### Calculated distance to the site's neighbours and change in volume per atom for point defects in crystals that contain phosphorus

Below are the distance to the site's neighbours and change in volume per atom of 14 point defects in crystals that contain phosphorus. None of these values is measured: each was calculated with GFN1-xTB, using tblite.

| crystal | crystal structure | defect | mean distance to neighbours (Å) | change in volume (%) |
|---|---|---|---|---|
| AlIn6As2P5 | R3m | 5.56% Si | 2.27 | -1.33 |
| AlGa2InP4 | P-42m | Si-doped, cell of 32 atoms | 2.28 | 0.36 |
| GaP | I-4m2 | Ge-doped, +1.2% biaxial strain in the (001) plane, cell of 32 atoms | 2.44 | 0.80 |
| AlGa4As2P3 | Imm2 | 12.5% Ge | 2.52 | 1.19 |
| In7As6P | R3 | Zn-doped, cell of 28 atoms | 2.52 | -0.84 |
| AlGa2AsP2 | P3m1 | Ge-doped, cell of 24 atoms | 2.55 | 1.57 |
| In2AsP | C222 | S-doped, +1% biaxial strain in the (110) plane, cell of 32 atoms | 2.62 | 0.21 |
| InP | zinc blende | Te-doped, cell of 32 atoms | 2.65 | 0.82 |
| Ga4As3P | P3m1 | Sn-doped, cell of 32 atoms | 2.67 | 1.00 |
| AlInP2 | P-4m2 | 25% Pb | 2.68 | 2.88 |
| Ga5SbAs2P2 | R3m | Hg-doped, cell of 30 atoms | 2.70 | 1.16 |
| Al2Ga2AsP3 | Pm | 12.5% Pb, +3.6% biaxial strain in the (100) plane | 2.75 | 1.30 |
| AlGa2As2P | P3m1 | Te-doped, cell of 24 atoms | 2.75 | 4.53 |
| In5As2P3 | Cm | 16.7% Sn | 2.78 | 3.04 |

Te-doped AlGa2As2P has the largest change in volume per atom in the table, at 4.53 %, whereas the smallest change in volume per atom belongs to AlIn6As2P5 with 5.56% Si, at -1.33 %. There is a general tendency for the change in volume per atom to rise with the distance to the site's neighbours: a larger distance to the site's neighbours mostly goes with a larger change in volume per atom. Te-doped InP and AlGa4As2P3 with 12.5% Ge go against this tendency. The distance to the site's neighbours is larger for Te-doped InP (2.65 Å) than for AlGa4As2P3 with 12.5% Ge (2.52 Å), whereas the change in volume per atom of Te-doped InP, 0.82 %, is smaller than that of AlGa4As2P3 with 12.5% Ge, 1.19 %.